The distance to the site's neighbours, maximum atomic spin moment and maximum gap near the Fermi level of selected point defects in crystals that contain selenium, as calculated

The table below collects the distance to the site's neighbours, maximum atomic spin moment and maximum gap near the Fermi level for 8 point defects in crystals that contain selenium. Every value comes from a PBEsol calculation carried out in GPAW.

| crystal | crystal structure | defect | mean distance to neighbours (Å) | max. spin moment of an atom (μB) | max. gap near the Fermi level (eV) |
|---|---|---|---|---|---|
| SrLi4Se2I2 | P4/mmm | Te-doped, cell of 36 atoms | 3.286 | 0.254 | 2.02 |
| Li4PbSe2I2 | P4/mmm | 25% Sb | 2.771 | 0.204 | 0.47 |
| MnSe | R-3m | Te-doped, cell of 28 atoms | 2.805 | 3.974 | 0.27 |
| WSeS | – | 14.3% Bi, sheet | 2.877 | 0.109 | 1.43 |
| Zn2TeSe | R3m | Sb-doped, cell of 28 atoms | 2.907 | 0.162 | 0.55 |
| Sr4Se3S | R-3m | P-doped, cell of 32 atoms | 3.060 | 0.239 | 1.55 |
| Al2TeSe | – | 11.1% As, sheet | 2.415 | 0.169 | 1.18 |
| Al2GaInSe6 | P1 | 25% Ti | 2.446 | 0.626 | 0.92 |

In this table, the maximum atomic spin moment and the maximum gap near the Fermi level show no clear relation to each other. Among the crystals listed, the largest maximum atomic spin moment belongs to Te-doped MnSe (3.974 μB) and the smallest maximum atomic spin moment to WSeS with 14.3% Bi (0.109 μB).